Net spin moments per atom for crystals that contain tellurium

The net spin moments per atom below were calculated for 10 crystals that contain tellurium with LDA, using SIESTA 5.4.2. Structural relaxation used a different method, rev-vdW-DF2. Unlike the other columns, mean atomic mass is taken from the formula rather than calculated.

```
crystal	structure	mean atomic mass (u)	net moment per atom (μB)
VMoTeSe2S	P3m1	77.4	0.139
Mn2TeSe	P4mm	79.1	0.725
FeCuTeSe	Pmm2	81.5	0.000
V2Te3Se	P3m1	93.9	0.280
ZnFeTe2	P-4m2	94.1	0.000
Re4Te2Se3S3	P3m1	111.1	0.009
VMo3Te8	P-6m2	113.3	0.065
TaCrTe4	P2/m	123.9	0.424
TaFeTe4	P2/m	124.5	0.166
Re2Te3Se	P3m1	139.0	0.000
```

The mean atomic mass does not follow the net spin moment per atom in any clear way.